## Computed mean nearest-neighbour distance and band gap for sheets that contain bismuth

The entries in the table are the mean nearest-neighbour distance and band gap of 11 sheets that contain bismuth, computed with WC in SIESTA.

| crystal | mean nearest-neighbour distance (Å) | band gap (eV) |
|---|---|---|
| TaNbBi2Se8 | 2.64 | 0.000 |
| BiSbS3 | 2.75 | 0.825 |
| BiSb5Se9 | 2.85 | 0.579 |
| BiSbSe3 | 2.88 | 0.724 |
| NiBi2Te4 | 2.90 | 0.000 |
| Bi2Se3 | 2.91 | 0.935 |
| BiSbTeSe2 | 2.92 | 0.877 |
| Bi4Te3Se2S | 2.98 | 0.905 |
| Bi2Te2Se | 3.03 | 1.045 |
| GeBi2Te4 | 3.03 | 0.994 |
| CdBi2Te4 | 3.04 | 0.854 |

On the whole, the band gap is larger where the mean nearest-neighbour distance is larger. NiBi2Te4 and BiSbS3 go against this trend. NiBi2Te4 has the larger mean nearest-neighbour distance of the two (2.90 Å against 2.75 Å), yet its band gap, 0.000 eV, is smaller than that of BiSbS3, 0.825 eV.

A further exception is found for CdBi2Te4 and Bi2Se3. The mean nearest-neighbour distance of CdBi2Te4 is larger (3.04 Å against 2.91 Å), yet its band gap is smaller (0.854 eV against 0.935 eV). With 2.90 Å and 2.91 Å, NiBi2Te4 and Bi2Se3 are close in mean nearest-neighbour distance, yet their band gap is 0.000 eV and 0.935 eV respectively.